We calculated band gap, effective electron mass, mean nearest-neighbour distance and effective hole mass for 11 crystals of space group Fm-3m. The runs used r2SCAN in GPAW 26.7.0. Results are in the table.

| crystal | band gap (eV) | electron mass (mₑ) | mean nearest-neighbour distance (Å) | hole mass (mₑ) |
|---|---|---|---|---|
| Tl3SbBr6 | 1.0 | 0.177 | 3.0747 | 0.1 |
| Cs2SnPbCl6 | 1.6 | 0.240 | 3.0194 | 0.2 |
| K2TeBr6 | 2.1 | 0.389 | 2.9471 | 1.5 |
| Cs2AgSbCl6 | 1.6 | 0.363 | 2.8824 | 0.4 |
| K3PCl6 | 3.2 | 0.669 | 2.7258 | 1.5 |
| LiScAg2Cl6 | 2.2 | 0.389 | 2.6246 | 1.4 |
| CsTlF3 | 2.6 | 0.645 | 2.4588 | 1.0 |
| Ba2ZrTiO6 | 2.8 | 0.657 | 2.1868 | 1.2 |
| ZrTiPb2O6 | 2.8 | 0.790 | 2.1537 | 0.5 |
| TiSnPb2O6 | 3.1 | 0.298 | 2.1440 | 0.6 |
| Cs2NiF6 | 2.5 | 4.725 | 2.0976 | 4.2 |

Crystals with a larger band gap mostly have a smaller mean nearest-neighbour distance. Compare K3PCl6 and Cs2NiF6. Band gap: 3.2 eV and 2.5 eV. Mean nearest-neighbour distance: 2.7258 Å and 2.0976 Å. So K3PCl6 has the larger band gap but the larger mean nearest-neighbour distance.

Not every crystal here is known to be possible to make. Some exist only on paper. Calculations of this kind do not settle that.